## Films that contain germanium: calculated electron affinity and minimum direct gap

All values of electron affinity and minimum direct gap in the table refer to 10 films that contain germanium and were computed with the unnamed plane-wave code at the r2SCAN level. Structural relaxation preceded these calculations and was done with PBE.

```
crystal             crystal structure                    film  electron affinity (eV)  minimum direct gap (eV)
SiGe(010)                        Amm2         9.9 Å, H-capped                    3.39                      1.2
K6Au6Ge3Se8S4(010)                  –  10 Å, S at the surface                    3.51                      1.9
GeSn(11-20)                      R-3m         4.4 Å, H-capped                    3.52                      1.9
Ge2Sn(11-20)                    P-3m1         6.4 Å, H-capped                    3.69                      1.3
Si3GeSn2C4(11-20)                P3m1                   3.4 Å                    3.81                      1.1
Sc2GeTe3Se(100)                  Imm2                   5.8 Å                    4.02                      1.3
Si3Ge3Sn2C2(010)                   Cm                   3.8 Å                    4.02                      1.3
Si3GeSnC3(11-20)                 P3m1                   6.8 Å                    4.33                      0.5
Si2Ge5C3(11-20)                   R3m                   6.9 Å                    4.41                      0.3
SiGe2Pb(100)                   Pmn2_1                   8.4 Å                    4.48                      0.5
```

The electron affinity is largest for SiGe2Pb(100) (4.48 eV) and smallest for SiGe(010) (3.39 eV). In general, a larger minimum direct gap goes along with a smaller electron affinity in this set. For GeSn(11-20) and SiGe(010) the tendency does not hold. With 1.9 eV, the minimum direct gap of GeSn(11-20) is larger than the 1.2 eV of SiGe(010), yet its electron affinity, 3.52 eV, is larger than 3.39 eV. The 6 crystals that contain silicon have a mean electron affinity of 4.07 eV, while the remaining ones average 3.68 eV.